In the table that follows, each of 11 films with (010) faces that contain silicon is listed with its mean nearest-neighbour distance and surface energy, as calculated in UPET 0.3.1 with PET-MAD-S 1.6.

| crystal | crystal structure | film | mean nearest-neighbour distance (Å) | surface energy (J/m²) |
|---|---|---|---|---|
| Si3Ge5C2(010) | Cm | 3.7 Å | 2.0447 | 0.811 |
| SnSiO4(010) | P2_1/c | 6.8 Å | 1.7600 | 1.194 |
| SiC(010) | Cm | 7.0 Å | 1.7031 | 1.290 |
| PtIrSi2(010) | P2_1/m | 3.6 Å | 2.3587 | 1.474 |
| TiSiGe(010) | Fdd2 | 4.3 Å | 2.4631 | 1.680 |
| Si3GeSnC3(010) | Cm | 6.9 Å | 1.9151 | 1.815 |
| WMoSi3Ge(010) | Amm2 | 9.1 Å | 2.5449 | 1.981 |
| W3Si4Ge2(010) | C2/m | 4.6 Å | 2.4982 | 1.987 |
| HfTaSi(010) | Amm2 | 5.3 Å | 2.6585 | 2.268 |
| W2MoSi5Ge(010) | Fmm2 | 13.6 Å | 2.5395 | 2.301 |
| HfTiSi2(010) | Pmc2_1 | 15.4 Å | 2.4995 | 2.478 |

Broadly speaking, the crystals with a larger mean nearest-neighbour distance are also those with a higher surface energy, though the link is a tendency rather than a rule. One exception is Si3Ge5C2(010) compared with SiC(010). Its mean nearest-neighbour distance of 2.0447 Å exceeds the 1.7031 Å of SiC(010), while its surface energy of 0.811 J/m² is lower than the 1.290 J/m² of SiC(010). We find another departure from the pattern in PtIrSi2(010) and Si3GeSnC3(010). With 2.3587 Å, the mean nearest-neighbour distance of PtIrSi2(010) is larger than the 1.9151 Å of Si3GeSnC3(010), and yet the surface energy of PtIrSi2(010), 1.474 J/m², is lower than that of Si3GeSnC3(010), 1.815 J/m². The surface energy ranges from 0.811 J/m² for Si3Ge5C2(010) up to 2.478 J/m² for HfTiSi2(010). Among the crystals, 3 contain carbon. Their mean surface energy is 1.305 J/m², against 1.920 J/m² for the others.